Ionisation energy, electron affinity, band gap and mean nearest-neighbour distance of films that contain oxygen

Below are calculated ionisation energy, electron affinity, band gap and mean nearest-neighbour distance for 10 films that contain oxygen. Method: PBEsol, program: VASP.

| crystal | crystal structure | film | ionisation energy (eV) | electron affinity (eV) | band gap (eV) | mean nearest-neighbour distance (Å) |
|---|---|---|---|---|---|---|
| MgSiO3(001) | C2/m | 11.0 Å | 6.1 | 3.447 | 2.684 | 1.70 |
| GeO2(001) | – | 7 Å, Ge at the surface | 7.0 | 6.437 | 0.594 | 1.83 |
| MgTi2O5(001) | Cmcm | 10.0 Å | 6.1 | 3.892 | 2.239 | 1.84 |
| Li4TaAlO6(010) | Amm2 | 15.5 Å | 5.1 | 1.935 | 3.162 | 1.86 |
| Ti4SO7(100) | – | 12 Å, S at the surface | 6.9 | 5.443 | 1.484 | 1.87 |
| GaAgO2(11-20) | P3m1 | 9.4 Å | 6.0 | 5.676 | 0.277 | 1.94 |
| MgZnO2(100) | Pmmn | 9.0 Å | 4.9 | 4.021 | 0.867 | 2.03 |
| ZrO2(100) | – | 9 Å, Zr at the surface | 5.2 | 2.132 | 3.023 | 2.06 |
| Mg2ZnCdO4(110) | P4mm | 11.0 Å | 4.7 | 3.630 | 1.060 | 2.10 |
| HfTeO(11-20) | P3m1 | 7.1 Å | 5.7 | 4.219 | 1.483 | 2.21 |

The mean nearest-neighbour distance runs from 1.70 Å for MgSiO3(001) up to 2.21 Å for HfTeO(11-20). Crystals with a larger mean nearest-neighbour distance mostly have a lower ionisation energy, though not in every case. HfTeO(11-20) and MgZnO2(100) go against this. HfTeO(11-20) has the larger mean nearest-neighbour distance of the two (2.21 Å against 2.03 Å), yet its ionisation energy is higher: 5.7 eV against 4.9 eV.